Table of density, formation energy and mean nearest-neighbour distance: crystals that contain barium

Listed below are 12 crystals that contain barium with their density, formation energy and mean nearest-neighbour distance. All values were calculated with PBEsol, using VASP 6.6.1.

| crystal | structure | density (g/cm³) | formation energy (eV/atom) | mean nearest-neighbour distance (Å) |
|---|---|---|---|---|
| Ba3Ca3Hg4 | Amm2 | 6.304 | −0.45 | 3.296 |
| BaNaInP2 | P-4m2 | 3.361 | −0.17 | 2.971 |
| Ba2Ag2AsP | P-6m2 | 6.307 | −0.76 | 2.870 |
| Ba2ZrHfSe6 | P-3m1 | 6.199 | −1.61 | 2.829 |
| Ba2Ag2TeC | P-6m2 | 6.604 | 0.01 | 2.788 |
| Ba3WS6 | Fm-3m | 4.668 | −1.27 | 2.666 |
| Ba3Pd6SbAs2P3 | Cm | 7.332 | −0.78 | 2.637 |
| Ba3Zr3In2N2 | P-4m2 | 6.466 | −0.41 | 2.579 |
| BaBiO3 | cubic perovskite | 7.878 | −1.89 | 2.363 |
| BaCaCd2O4 | P4/mmm | 6.091 | −1.75 | 2.311 |
| Ba2YSbO6 | Fm-3m | 6.518 | −2.83 | 2.212 |
| BaLaCuBO5 | P4bm | 6.265 | −2.59 | 1.852 |

As a rule, though with exceptions, a crystal with a higher formation energy here also has a larger mean nearest-neighbour distance. Not every pair follows the tendency. Ba3Zr3In2N2 has a higher formation energy than Ba2ZrHfSe6 (−0.41 eV/atom and −1.61 eV/atom), but its mean nearest-neighbour distance is smaller (2.579 Å and 2.829 Å). Likewise for Ba2Ag2TeC and Ba3Ca3Hg4. The formation energy of Ba2Ag2TeC is higher (0.01 eV/atom against −0.45 eV/atom), but its mean nearest-neighbour distance is smaller (2.788 Å against 3.296 Å).